**Films that contain arsenic: band gap and ionisation energy from calculation**

The values in the table are the band gap and ionisation energy of 13 films that contain arsenic, each calculated with HSE06 in VASP 6.6.1. All crystal structures had been relaxed beforehand using r2SCAN.

```
crystal             crystal structure    film  band gap (eV)  ionisation energy (eV)
Al4Sb2AsP(010)                     Cm   4.1 Å           2.52                   5.963
AlAs(10-10)                  wurtzite   6.9 Å           2.31                   5.855
Al4Sb3As(11-20)                   R3m   4.3 Å           2.26                   5.747
Al5SbAs3P(11-20)                  R3m   8.1 Å           1.60                   5.578
Al4GaSb2As3(11-20)                R3m   8.3 Å           1.54                   5.460
AlGa2Sb2As(11-20)                P3m1   8.5 Å           1.43                   5.206
InAs(110)                 zinc blende  10.8 Å           1.26                   5.237
CdGeAs2(110)                    I-42d   8.6 Å           1.24                   5.389
AlTlAsP(11-20)                   P3m1   6.2 Å           1.06                   5.571
GaIn4As5(11-20)                   R3m   6.4 Å           1.01                   5.322
In5Sb3As2(11-20)                  R3m   6.7 Å           0.86                   5.097
Sr2Au2AsP(11-20)                P-6m2   6.6 Å           0.44                   4.156
RuAs4(010)                     P2_1/c   7.6 Å           0.42                   5.059
```

No crystal in the table exceeded the ionisation energy of Al4Sb2AsP(010), which came to 5.963 eV, and none fell below the 4.156 eV of Sr2Au2AsP(11-20). Crystals with a higher ionisation energy mostly had a larger band gap as well. Not every pair followed this tendency. AlTlAsP(11-20) had the higher ionisation energy (5.571 eV against 5.206 eV for AlGa2Sb2As(11-20)), yet its band gap was smaller: 1.06 eV against 1.43 eV.